Results for point defects in crystals that contain fluorine: maximum gap near the Fermi level and maximum atomic spin moment

Here the calculated maximum gap near the Fermi level and maximum atomic spin moment are shown for 6 point defects in crystals that contain fluorine. The values come from PBE calculations carried out in CP2K. The calculations start from structures that were relaxed earlier with r2SCAN.

| crystal | crystal structure | defect | max. gap near the Fermi level (eV) | max. spin moment of an atom (μB) |
|---|---|---|---|---|
| ZnF2 | P4_2/mnm | Zn vacancy, cell of 23 atoms | 4.3 | 0.000 |
| CaF2 | fluorite | H interstitial, cell of 25 atoms | 3.4 | 0.712 |
| K2NaAlF6 | Fm-3m | Pb-doped, cell of 40 atoms | 5.9 | 0.798 |
| PbF2 | fluorite | Sb-doped, cell of 24 atoms | 2.3 | 0.971 |
| CsRbKCrF6 | F-43m | Cs-on-Rb antisite, cell of 40 atoms | 2.7 | 3.006 |
| MnF2 | P4_2/mnm | Fe-doped, cell of 24 atoms | 1.2 | 4.886 |

The largest maximum gap near the Fermi level in the table belongs to Pb-doped K2NaAlF6 (5.9 eV), and the smallest to Fe-doped MnF2 (1.2 eV). Across most of the table, the crystals with a larger maximum atomic spin moment are the ones with a smaller maximum gap near the Fermi level. The Zn vacancy in ZnF2 and Pb-doped K2NaAlF6 are one counterexample. The maximum atomic spin moment of Pb-doped K2NaAlF6 (0.798 μB) is larger than that of the Zn vacancy in ZnF2 (0.000 μB), but the maximum gap near the Fermi level of Pb-doped K2NaAlF6 (5.9 eV) is larger than that of the Zn vacancy in ZnF2 (4.3 eV).